Films that contain silicon: density of states near the Fermi level and work function

This brief covers 11 films that contain silicon. The density of states near the Fermi level and work function in the table come from my PBE calculations in SIESTA 5.4.2. The crystal structures were relaxed beforehand with PBEsol.

```
crystal,crystal structure,film,DOS within 0.2 eV of the Fermi level (states/eV per atom),work function (eV)
Pd2SiGe(010),P2_1/m,3.5 Å,0.539,4.539
TiSi(110),rock salt,7.1 Å,0.896,4.246
VReSi4(100),C2/m,19.1 Å,0.361,4.374
PdPtSi2(010),Pmc2_1,18.0 Å,0.415,4.653
Sc2Pt3Si2(010),Pbam,8.7 Å,0.481,3.421
Ni6SiSe2(100),I4mm,3.5 Å,1.113,4.427
Co2NiSi6(11-20),P-3m1,5.7 Å,0.528,4.732
HfSi2(100),Fddd,5.0 Å,0.431,3.381
Ti2ZnSi(110),Pmmm,8.9 Å,1.001,4.192
W2MoSi6(110),Fmmm,7.8 Å,0.427,4.655
TiNiSi4(11-20),R-3m,5.5 Å,0.579,4.444
```

The work function does not follow the density of states near the Fermi level in any clear way here.